# Calculated volume per atom and minimum direct gap of crystals of three elements

This table gives calculated values of the volume per atom and minimum direct gap for 14 crystals of three elements. The calculations were carried out with LDA in SIESTA 5.4.2.

| crystal | structure | volume per atom (Å³) | minimum direct gap (eV) |
|---|---|---|---|
| MgGeO3 | Pnma | 9.17 | 2.95 |
| ScAgO2 | R-3m | 13.14 | 2.69 |
| TaCu3S4 | P-43m | 19.40 | 2.39 |
| AlGa2P3 | Imm2 | 20.02 | 1.88 |
| MgPbSe2 | R3m | 31.12 | 1.57 |
| GaSbS3 | C2/m | 21.74 | 1.47 |
| ZnSiAs2 | I-42d | 20.89 | 1.14 |
| CdSnO2 | P2_1/m | 16.51 | 1.08 |
| Ga2InN3 | I-4m2 | 12.44 | 0.90 |
| Ba2ZrS4 | I4/mmm | 26.49 | 0.45 |
| TiPN3 | Amm2 | 12.60 | 0.44 |
| Si2Ge3Sn | I-4m2 | 23.25 | 0.25 |
| GaCuSe2 | I-42d | 21.46 | 0.25 |
| AlIn4N5 | R3m | 14.28 | 0.17 |

The largest volume per atom in the table belongs to MgPbSe2 (31.12 Å³), while MgGeO3 has the smallest (9.17 Å³). Sorting the crystals by volume per atom reveals no consistent pattern in their minimum direct gap.

It is common for LDA to give slightly smaller volumes than measured, and therefore slightly higher densities.